The data set covers 14 crystals that contain nitrogen. For each of them the table gives the volume per atom, transverse speed of sound and Poisson's ratio, calculated with MACE-MPA-0 in MACE 0.3.16.

| crystal | structure | volume per atom (Å³) | transverse speed of sound (km/s) | Poisson's ratio |
|---|---|---|---|---|
| TiRuMo2N4 | P3m1 | 9.807 | 4.198 | 0.294 |
| Zr3Nb2Cr3N8 | Pm | 10.534 | 3.646 | 0.315 |
| Sc5GaN6 | P-6m2 | 13.101 | 4.328 | 0.293 |
| Sc4CN3 | Pm-3m | 11.993 | 5.685 | 0.195 |
| Ta2Cr2CN3 | C2/m | 9.455 | 3.167 | 0.254 |
| ZrHf3N4 | Pmmm | 11.801 | 3.261 | 0.297 |
| TaNbN2 | Pm | 11.373 | 2.988 | 0.370 |
| Sc3In2N5 | R3m | 15.274 | 2.954 | 0.348 |
| HfCr2N3 | I4/mmm | 10.146 | 2.650 | 0.343 |
| RuMo2N3 | Cmc2_1 | 9.819 | 3.799 | 0.324 |
| Al2InN3 | P3m1 | 12.231 | 4.271 | 0.289 |
| NaLi2C3N3O3 | Cm | 13.191 | 1.968 | 0.383 |
| Ta3Nb2N5 | Cm | 10.906 | 3.766 | 0.316 |
| ZrRuN | Pmn2_1 | 13.315 | 2.354 | 0.372 |

In this table NaLi2C3N3O3 reaches the highest Poisson's ratio, 0.383, while Sc4CN3 has the lowest Poisson's ratio, 0.195. Crystals with a higher transverse speed of sound mostly have a lower Poisson's ratio. Compare RuMo2N3 with Ta2Cr2CN3. With 3.799 km/s against 3.167 km/s, RuMo2N3 has a higher transverse speed of sound, yet its Poisson's ratio of 0.324 is higher than the 0.254 of Ta2Cr2CN3. Averaged over the 3 crystals that contain carbon, the Poisson's ratio is 0.277. For the rest it is 0.324.